## Crystals of space group R3m: band gap, minimum optical phonon frequency and volume per atom

The band gap, minimum optical phonon frequency and volume per atom given here for 13 crystals of space group R3m are results of PBEsol calculations carried out with the unnamed plane-wave code.

| crystal | band gap (eV) | min. optical phonon at Γ (cm⁻¹) | volume per atom (Å³) |
|---|---|---|---|
| Al2GaInP4 | 1.179 | 51 | 21.539 |
| Tl3SbS3 | 1.143 | 33 | 26.725 |
| ZnCd3SeS3 | 1.007 | 49 | 24.008 |
| Al2InB2N5 | 0.968 | 73 | 9.513 |
| ZnPbSeS | 0.760 | 27 | 27.647 |
| Ga3B2P5 | 0.406 | 64 | 16.533 |
| AlGaSbAs | 0.390 | 53 | 25.655 |
| CuScO2 | 0.000 | 92 | 12.307 |
| Ga3InBSb5 | 0.000 | 29 | 27.466 |
| AlAgSeS | 0.000 | 42 | 22.922 |
| Hf4TiC2N3 | 0.000 | 84 | 11.355 |
| AlGa2In2As5 | 0.000 | 34 | 24.865 |
| NbVCS | 0.000 | 205 | 12.355 |

Where the minimum optical phonon frequency is higher, the volume per atom is usually smaller. An exception is AlGaSbAs: its minimum optical phonon frequency is higher than that of AlAgSeS (53 cm⁻¹ against 42 cm⁻¹), yet its volume per atom is larger (25.655 Å³ against 22.922 Å³).